Crystals of space group Aem2 that contain tellurium: lattice parameter c, volume per atom and formation energy

Here we compare lattice parameter c, volume per atom and formation energy for 8 crystals of space group Aem2 that contain tellurium. The values come from calculations with PET-MAD-S 1.6, run in UPET.

```
crystal      c (Å)  volume per atom (Å³)  formation energy (eV/atom)
GaCuTeS      11.45                  22.9                       -0.46
CdCu2SiTe4   11.94                  28.3                       -0.17
GaAuGeTe4    11.95                  31.3                       -0.13
Cu2HgGeTe4   12.13                  29.1                       -0.10
CdCu2SnTe4   12.34                  30.5                       -0.23
Al2CuAgTe4   12.36                  29.2                       -0.40
ZrCdCu2Te4   12.45                  30.3                       -0.40
MgZnCdHgTe4  12.82                  33.1                       -0.62
```

In most cases, the volume per atom is larger when the lattice parameter c is larger. This is a tendency, not a law. One exception is Al2CuAgTe4 compared with GaAuGeTe4. The lattice parameter c of Al2CuAgTe4 is larger (12.36 Å against 11.95 Å). Its volume per atom, 29.2 Å³, is still smaller than the 31.3 Å³ of GaAuGeTe4.